**Computed defect formation energy, maximum shift of a host atom and outward shift of the neighbours across point defects in crystals that contain carbon**

The table below lists the defect formation energy, maximum shift of a host atom and outward shift of the neighbours of 7 point defects in crystals that contain carbon. All values were calculated with MACE-MPA-0+D3(BJ) in MACE.

| crystal | crystal structure | defect | defect formation energy (eV) | max. shift of a host atom (Å) | mean outward shift of neighbours (Å) |
|---|---|---|---|---|---|
| Si3CO8 | C2 | O vacancy (site 2 of 4), cell of 23 atoms | 5.206 | 0.6 | -0.310 |
| K2CaC2O6 | R-3m | O vacancy, cell of 32 atoms | 5.382 | 0.4 | -0.287 |
| CdCO3 | R-3c | O vacancy, cell of 29 atoms | 4.913 | 0.5 | -0.146 |
| Si4SnC5 | P3m1 | C vacancy (site 2 of 5), cell of 29 atoms | -0.777 | 0.2 | -0.122 |
| Si2SnC3 | P3m1 | Sn vacancy, cell of 23 atoms | 3.518 | 0.1 | -0.084 |
| SiC | P3m1 | C vacancy (site 4 of 5), cell of 39 atoms | 2.558 | 0.1 | -0.070 |
| Al2TeC | R3m | Al vacancy (4-fold site), cell of 27 atoms | 1.636 | 0.3 | 0.287 |

The maximum shift of a host atom and the outward shift of the neighbours move mostly in opposite directions: a larger maximum shift of a host atom usually goes with a smaller outward shift of the neighbours. The tendency does not hold for the Al vacancy in Al2TeC compared with the Sn vacancy in Si2SnC3. With 0.3 Å its maximum shift of a host atom is larger than the 0.1 Å of the Sn vacancy in Si2SnC3, while its outward shift of the neighbours of 0.287 Å is larger than -0.084 Å. A mean maximum shift of a host atom of 0.5 Å is found for the 3 crystals that contain oxygen, compared with 0.2 Å for all others.